Calculated Young's modulus, lattice parameter a and elastic constant C44 of crystals of space group P4_2/mmc

The table lists the Young's modulus, lattice parameter a and elastic constant C44 of 11 crystals of space group P4_2/mmc, all calculated with r2SCAN in VASP 6.6.1.

```
crystal  Young's modulus (GPa)  a (Å)  C44 (GPa)
SnSe                        20  3.841        4.0
PdSe                        40  3.674        8.0
PtSe                        71  3.670       18.5
PdS                         61  3.497       12.8
PtS                         99  3.496       29.1
NiSe                        45  3.494        5.5
PbO                         41  3.466       22.6
NiS                         74  3.291       11.7
AgO                         24  3.235        2.9
PdO                        103  3.056       26.5
NiO                        166  2.792       43.3
```

The elastic constant C44 ranges from 2.9 GPa for AgO to 43.3 GPa for NiO. As a rule, the crystals with the higher elastic constant C44 also show the higher Young's modulus. Compare PbO with NiS: the elastic constant C44 of PbO, 22.6 GPa, exceeds that of NiS, 11.7 GPa, yet the Young's modulus of PbO, 41 GPa, is lower than the 74 GPa of NiS.